# Surface energy and work function of films with (001) faces that contain silicon, calculated

The table gives surface energy and work function of 12 films with (001) faces that contain silicon. These are calculated values, obtained with PBEsol in Quantum ESPRESSO.

| crystal | crystal structure | film | surface energy (J/m²) | work function (eV) |
|---|---|---|---|---|
| WSi2(001) | I4/mmm | 15.6 Å | 2.8 | 4.5 |
| Ru2SiGe(001) | P2_1 | 9.5 Å | 2.5 | 4.6 |
| RuSi(001) | P2_13 | 4.7 Å | 2.3 | 4.7 |
| Ni2Si(001) | Pnma | 3.5 Å | 2.3 | 4.4 |
| CoSi(001) | P2_13 | 11.0 Å | 2.3 | 4.6 |
| TiSi2(001) | Fddd | 4.3 Å | 2.1 | 4.1 |
| PdRuSi2(001) | P2_1 | 9.4 Å | 2.0 | 4.8 |
| NbSi2(001) | I4/mmm | 8.2 Å | 2.0 | 4.2 |
| HfSi2(001) | Cmcm | 7.3 Å | 1.7 | 4.3 |
| IrSi(001) | P2_13 | 9.5 Å | 1.6 | 4.8 |
| CoPtSiGe(001) | P2_1 | 11.0 Å | 1.1 | 5.2 |
| BaSi(001) | Cmcm | 22.5 Å | 0.6 | 2.5 |

Knowing the work function of a crystal in this table does not help predict its surface energy. The surface energy of WSi2(001) is the highest in the set (2.8 J/m²). The surface energy of BaSi(001) is the lowest (0.6 J/m²).